# Worked example: distance to the site's neighbours, gap between filled and empty levels and change in volume per atom of point defects in crystals that contain tantalum

Using the unnamed code with r2SCAN+D3(BJ), distance to the site's neighbours, gap between filled and empty levels and change in volume per atom were computed for 13 point defects in crystals that contain tantalum, and these values make up the table below.

| crystal | crystal structure | defect | mean distance to neighbours (Å) | gap between filled and empty levels (eV) | change in volume (%) |
|---|---|---|---|---|---|
| TaTe4 | P4/mcc | Nb-doped, cell of 40 atoms | 2.8930 | 0.000 | -0.1 |
| Ba3SrTa2O9 | P6_3/m | Se-doped, cell of 30 atoms | 2.7947 | 2.615 | 3.2 |
| TaNbP2 | Imm2 | S-doped, cell of 36 atoms | 2.5243 | 0.000 | -0.2 |
| TaBiO4 | P-1 | P-doped, cell of 24 atoms | 2.5117 | 1.143 | 5.3 |
| YTaO4 | P2/c | 12.5% Se | 2.4863 | 3.376 | 17.5 |
| Ba2ScTaO6 | P4/mmm | Cl-doped, cell of 40 atoms | 2.4246 | 0.000 | 2.7 |
| K3Ta2NbO9 | P4/mmm | Cl-doped, cell of 60 atoms | 2.4042 | 0.000 | 2.0 |
| TaGaO4 | P2/c | 12.5% S | 2.3986 | 2.240 | 10.6 |
| Li7TaO6 | R3 | S-doped, cell of 56 atoms | 2.2837 | 4.189 | 3.4 |
| Ba2LaTaO6 | R-3 | Zr-doped, cell of 40 atoms | 2.0879 | 0.000 | 0.8 |
| LiTaO3 | R3c | 7.14% Te | 2.0374 | 0.498 | 0.3 |
| MgTa2O6 | Pmn2_1 | N-doped, cell of 36 atoms | 2.0109 | 1.252 | 0.6 |
| Ta2O5 | Cmmm | 20% H | 1.8592 | 0.000 | -8.1 |

If the rows are compared pairwise, the one with the larger change in volume per atom usually also has the larger gap between filled and empty levels. Cl-doped Ba2ScTaO6 runs against this trend. Its change in volume per atom is larger than that of LiTaO3 with 7.14% Te (2.7 % against 0.3 %), yet its gap between filled and empty levels is smaller (0.000 eV against 0.498 eV). Another exception appears with P-doped TaBiO4 and Se-doped Ba3SrTa2O9: P-doped TaBiO4 has the larger change in volume per atom (5.3 % against 3.2 %), yet its gap between filled and empty levels is smaller than that of Se-doped Ba3SrTa2O9 (1.143 eV against 2.615 eV). Of all entries, YTaO4 with 12.5% Se shows the largest change in volume per atom (17.5 %), while Ta2O5 with 20% H shows the smallest (-8.1 %).